# Computed volume per atom and density across crystals of space group Pm

The table lists the volume per atom and density of 12 crystals of space group Pm, calculated with PBE in VASP. The mean atomic mass in the table is not a result of the calculations. It follows directly from the chemical formula.

| crystal | volume per atom (Å³) | density (g/cm³) | mean atomic mass (u) |
|---|---|---|---|
| Al2BiAsO6 | 11.67 | 6.173 | 43.39 |
| HfSi2N4 | 12.35 | 5.582 | 41.53 |
| Ni3RuSi4 | 12.60 | 6.416 | 48.69 |
| Ti4Ni4PtSiGe2 | 14.11 | 7.792 | 66.22 |
| Co2Ni3Pd3Ge8 | 14.68 | 8.442 | 74.64 |
| ZrHfNbNiSi4 | 15.77 | 7.025 | 66.71 |
| Zr4PdPt3Si4 | 16.56 | 9.769 | 97.41 |
| Al4SbAs2P | 24.34 | 3.501 | 51.31 |
| Al3Ga3Sb2As4 | 25.80 | 4.469 | 69.44 |
| Ge2TeSe | 26.22 | 5.570 | 87.96 |
| GaInSbP | 28.16 | 4.973 | 84.32 |
| Cd3HgTe4 | 36.44 | 5.971 | 131.03 |

Cd3HgTe4 shows the largest volume per atom, 36.44 Å³. At the other end, Al2BiAsO6 has the smallest volume per atom, 11.67 Å³. In most cases, the crystals with the larger volume per atom also have the higher mean atomic mass. A departure from this pattern appears for Al4SbAs2P and Co2Ni3Pd3Ge8. The volume per atom is larger for Al4SbAs2P (24.34 Å³) than for Co2Ni3Pd3Ge8 (14.68 Å³), yet the mean atomic mass is lower for Al4SbAs2P (51.31 u) than for Co2Ni3Pd3Ge8 (74.64 u). For the 5 crystals that contain silicon, the mean volume per atom is 14.28 Å³. The remaining crystals average 23.90 Å³. PBE usually gives volumes slightly larger than measured ones. The calculated densities are therefore slightly too low.